The Debye temperature and elastic constant C11 given here for 9 crystals of the Cu3Au type were calculated, with PBE as the method and GPAW 26.7.0 as the code.

\begin{tabular}{lrr}
\hline
crystal & elastic Debye temperature (K) & C11 (GPa) \\
\hline
SrGa3 & 258.26 & 66 \\
Pd3Ru & 364.99 & 272 \\
MnCu3 & 347.84 & 153 \\
MnPd3 & 322.09 & 199 \\
NiCu3 & 352.23 & 188 \\
MnNi3 & 494.45 & 254 \\
Co3Mo & 563.35 & 398 \\
MnPt3 & 302.81 & 301 \\
LuGa3 & 264.03 & 119 \\
\hline
\end{tabular}

- At the top of the range in elastic constant C11 sits Co3Mo with 398 GPa, and at the bottom SrGa3 with 66 GPa.
- As a rule, the Debye temperature tends to be higher where the elastic constant C11 is higher.
- An example that does not fit is MnPt3, whose elastic constant C11 (301 GPa) is higher than that of NiCu3 (188 GPa), although its Debye temperature (302.81 K) is lower than that of NiCu3 (352.23 K).
- The series MnNi3 254 GPa, MnPd3 199 GPa, MnPt3 301 GPa replaces one element by the next member of its group, and the elastic constant C11 goes up and down along the way.